# Table of shear modulus and mean nearest-neighbour distance for crystals that contain germanium

Calculated data: shear modulus and mean nearest-neighbour distance of 16 crystals that contain germanium. Method: PBEsol. Program: VASP 6.6.1.

| crystal | structure | shear modulus (GPa) | mean nearest-neighbour distance (Å) |
|---|---|---|---|
| SiGeN2O | P2_1 | 74.65 | 1.699 |
| MgGa2GeN4 | Pmm2 | 89.35 | 1.886 |
| HfZn2GeO6 | R3 | 94.95 | 1.936 |
| WGeO4 | I4_1md | 95.49 | 1.971 |
| Si3Ge | P-3m1 | 58.72 | 2.367 |
| NiIrGe | P4/nmm | 31.70 | 2.391 |
| SiGe2 | Imm2 | 54.87 | 2.405 |
| Li2Al2SiGe | P-4m2 | 52.34 | 2.558 |
| ZrVGe2 | P4/mmm | 32.21 | 2.599 |
| Nb2Ge | CdI2 type | 41.15 | 2.613 |
| Ge4Te3S | R3m | 28.82 | 2.668 |
| CaGe2 | P6_3mc | 34.38 | 2.679 |
| GeSnS2 | P4/mmm | 38.80 | 2.779 |
| CsGeBrCl2 | P4/mmm | 15.79 | 2.852 |
| GePbSe2 | P4/mmm | 35.97 | 2.929 |
| Ba3GeTe4 | Pm-3m | 17.22 | 3.396 |

For shear modulus, the top value is 95.49 GPa, for WGeO4. The bottom value is 15.79 GPa, for CsGeBrCl2. A higher shear modulus mostly goes with a smaller mean nearest-neighbour distance in this table.

An example that breaks the trend is Nb2Ge, whose shear modulus of 41.15 GPa is higher than the 31.70 GPa of NiIrGe, but whose mean nearest-neighbour distance of 2.613 Å is larger than the 2.391 Å of NiIrGe. A further case runs against the trend. GePbSe2 has a higher shear modulus than Ge4Te3S (35.97 GPa and 28.82 GPa). Even so, the mean nearest-neighbour distance of GePbSe2 is larger than that of Ge4Te3S (2.929 Å and 2.668 Å). Mean shear modulus: 88.36 GPa for the 3 crystals that contain oxygen, 40.87 GPa for the rest.